Calculated change in volume per atom and maximum gap near the Fermi level of point defects in crystals that contain oxygen

The table below lists the change in volume per atom and maximum gap near the Fermi level of 14 point defects in crystals that contain oxygen, all calculated with HSE06 in the unnamed plane-wave code.

```
crystal       crystal structure                      defect  change in volume (%)  max. gap near the Fermi level (eV)
Y2Si2O7                    C2/m                      25% Sc                 -3.26                                 6.7
Nb2O5                      C2/c  Fe-doped, cell of 28 atoms                 -2.91                                 2.2
Bi2SeO2                  I4/mmm                      10% In                 -1.07                                 1.4
ScTaO4                     P2/c                      25% Ir                 -0.72                                 2.1
ZrO2                     Pca2_1  Sn-doped, cell of 24 atoms                  0.77                                 5.5
Ni2SiO4                  spinel  Fe-doped, cell of 28 atoms                  0.87                                 3.0
BaTiO3                      R3m                    11.1% Si                  1.52                                 4.1
Bi2O3                      P31c                    6.25% Cd                  1.82                                 2.4
TiO2                   I4_1/amd  Sc-doped, cell of 30 atoms                  1.91                                 3.7
InGaZnO4                    R3m  Sb-doped, cell of 28 atoms                  1.93                                 1.7
Sr2TiO4                  I4/mmm                    2.78% Se                  2.46                                 3.0
Al2O3                      R-3c  Mo-doped, cell of 40 atoms                  2.71                                 4.0
Sr2ZnCu2S2O2             I4/mmm                      10% Cl                  3.68                                 2.1
SnO2                   P4_2/mnm  Se-doped, cell of 24 atoms                  6.05                                 1.5
```

The largest maximum gap near the Fermi level in the table is that of Y2Si2O7 with 25% Sc, at 6.7 eV. At the other end stands Bi2SeO2 with 10% In, with 1.4 eV. In this table, the change in volume per atom and the maximum gap near the Fermi level show no clear relation.